Calculated values of refractive index and mean nearest-neighbour distance for crystals of space group I-4m2

For 8 crystals of space group I-4m2 I calculated the refractive index and mean nearest-neighbour distance with PBEsol, running the calculations in VASP. The results are in the table that follows.

| crystal | long-wavelength refractive index | mean nearest-neighbour distance (Å) |
|---|---|---|
| La2TeSO | 2.9 | 2.799 |
| Sc2AgAsSe2 | 2.8 | 2.579 |
| Al5As3P2 | 3.0 | 2.412 |
| CaZn2O3 | 2.1 | 2.028 |
| TiGeO4 | 2.3 | 1.902 |
| YV2BiO8 | 2.3 | 1.818 |
| ScNbGe2O8 | 2.2 | 1.802 |
| Zr2SiGeO8 | 2.1 | 1.764 |

I find the largest mean nearest-neighbour distance for La2TeSO, 2.799 Å, and the smallest for Zr2SiGeO8, 1.764 Å. As a tendency, the refractive index and the mean nearest-neighbour distance rise together in this table. The tendency does not hold for YV2BiO8 and CaZn2O3. The refractive index of YV2BiO8 is 2.3 and that of CaZn2O3 is 2.1, but the mean nearest-neighbour distance of YV2BiO8, 1.818 Å, is smaller than the 2.028 Å of CaZn2O3.